We calculate the band gap, formation energy and mean nearest-neighbour distance of 14 crystals that contain magnesium. We use r2SCAN and run the calculations in VASP. The table below shows the results.

| crystal | structure | band gap (eV) | formation energy (eV/atom) | mean nearest-neighbour distance (Å) |
|---|---|---|---|---|
| Sr2MgWO6 | P4/mcc | 1.861 | -2.943 | 2.07 |
| MgZn2O3 | I-4m2 | 1.954 | -2.072 | 1.97 |
| MgZn3O4 | Pm-3m | 1.841 | -1.930 | 2.13 |
| Mg2Zn3Se4S | R3m | 2.269 | -1.119 | 2.44 |
| NaMgAlSe3 | C2/c | 1.900 | -1.074 | 2.46 |
| MgZn3Se2S2 | R3m | 2.171 | -1.068 | 2.39 |
| MgCd4HgSe3S3 | Cm | 1.170 | -0.800 | 2.55 |
| Mg2Cu4Se3S3 | P3m1 | 0.000 | -0.581 | 2.33 |
| MgHg3Te2S2 | P3m1 | 0.000 | -0.489 | 2.63 |
| Mg3Cd3As4 | P-43m | 0.400 | -0.325 | 2.69 |
| YMg2 | P6_3/mmc | 0.000 | -0.123 | 3.16 |
| CaMg3 | Fm-3m | 0.000 | -0.051 | 3.23 |
| Mg2AlTl | F-43m | 0.000 | 0.178 | 3.07 |
| MgHf2Nb | Pmm2 | 0.000 | 0.181 | 3.01 |

The band gap and the formation energy tend to move in opposite directions. A larger band gap usually goes with a lower formation energy. An exception is Mg2Zn3Se4S against Sr2MgWO6. Its band gap is larger (2.269 eV against 1.861 eV), yet its formation energy is higher (-1.119 eV/atom against -2.943 eV/atom). Group the crystals. Those that contain zinc (4 of them) average 2.059 eV in band gap. The remaining ones average 0.533 eV.